# Shear modulus and density across crystals that contain lead

Listed are 13 crystals that contain lead with their shear modulus and density, as calculated with PET-OMat-S+D3(BJ) in UPET 0.3.1. The mean atomic mass is not a calculated result but follows from the formula.

| crystal | shear modulus (GPa) | density (g/cm³) | mean atomic mass (u) |
|---|---|---|---|
| PbO (P4/nmm) | 15.1 | 9.226 | 111.6 |
| MgPbN2 (R-3m) | 92.1 | 8.684 | 64.9 |
| SnPbO2 (P4mm) | 25.3 | 8.056 | 89.5 |
| PbBi6Se10 (R-3m) | 20.0 | 7.758 | 132.4 |
| Cd3PbSe4 (Cm) | 9.7 | 6.206 | 107.5 |
| ZnPbI4 (P3m1) | 5.1 | 6.028 | 130.0 |
| Si3PbC4 (P3m1) | 123.5 | 5.851 | 42.4 |
| MgPb3I8 (P2/m) | 6.7 | 5.786 | 138.4 |
| SnPbI4 (P2/m) | 6.3 | 5.615 | 138.9 |
| Mg2PbIBr5 (Pm) | 9.4 | 4.757 | 86.9 |
| MgPbP2 (I-42d) | 19.4 | 4.672 | 73.4 |
| Cs4SnPb3Br12 (Im-3m) | 8.5 | 4.504 | 111.5 |
| CsNaPb2Cl6 (P4/mmm) | 10.1 | 3.513 | 78.3 |

In most cases, the mean atomic mass decreases as the shear modulus increases. An exception: the shear modulus of PbBi6Se10 is higher than that of Mg2PbIBr5 (20.0 GPa against 9.4 GPa), whereas its mean atomic mass is higher (132.4 u against 86.9 u). Si3PbC4 has the highest shear modulus in the table, 123.5 GPa. The lowest shear modulus, 5.1 GPa, belongs to ZnPbI4.